Computed work function and density of states near the Fermi level for films that contain germanium

This table covers 14 films that contain germanium. The work function and density of states near the Fermi level shown for each were computed with LDA, and the runs were done in SIESTA 5.4.2.

| crystal | crystal structure | film | work function (eV) | DOS within 0.2 eV of the Fermi level (states/eV per atom) |
|---|---|---|---|---|
| GeSnSb2(110) | I-42d | 8.6 Å | 4.479 | 0.4 |
| MnPdGe(10-10) | P-62m | 4.0 Å | 4.697 | 0.7 |
| Ti3Nb2Ge10(001) | – | 11 Å, Nb at the surface | 4.301 | 0.8 |
| CrGeTe2(001) | Pnnm | 4.0 Å | 4.420 | 0.3 |
| GeSnH(10-10) | – | 8 Å, H-capped, H at the surface | 4.494 | 0.0 |
| AuGe2(311) | fluorite | 9.3 Å | 4.651 | 0.3 |
| NiPtGe2(010) | P2_1/m | 3.6 Å | 5.092 | 0.5 |
| Ti3Mo2Ge10(001) | – | 11 Å, Mo at the surface | 4.618 | 0.7 |
| PtIrGe2(100) | Pmn2_1 | 5.5 Å | 4.854 | 0.5 |
| Li2ZnGe(110) | F-43m | 8.6 Å | 3.632 | 0.1 |
| BeGeAs2(11-20) | R3m | 5.7 Å | 5.503 | 0.3 |
| Mg2Al3Cu2Ge(001) | – | 14 Å, Ge at the surface | 4.708 | 0.3 |
| Cu2GeSe3(010) | Imm2 | 5.9 Å | 5.044 | 0.2 |
| TiGe2(001) | – | 11 Å, Ti at the surface | 4.162 | 0.7 |

Sorting the crystals by work function does not put them in any recognizable order of density of states near the Fermi level. The work function is largest for BeGeAs2(11-20), with 5.503 eV, and smallest for Li2ZnGe(110), with 3.632 eV. With almost equal work function (4.697 eV for MnPdGe(10-10), 4.651 eV for AuGe2(311)), these two still differ clearly in density of states near the Fermi level: 0.7 states/eV per atom against 0.3 states/eV per atom.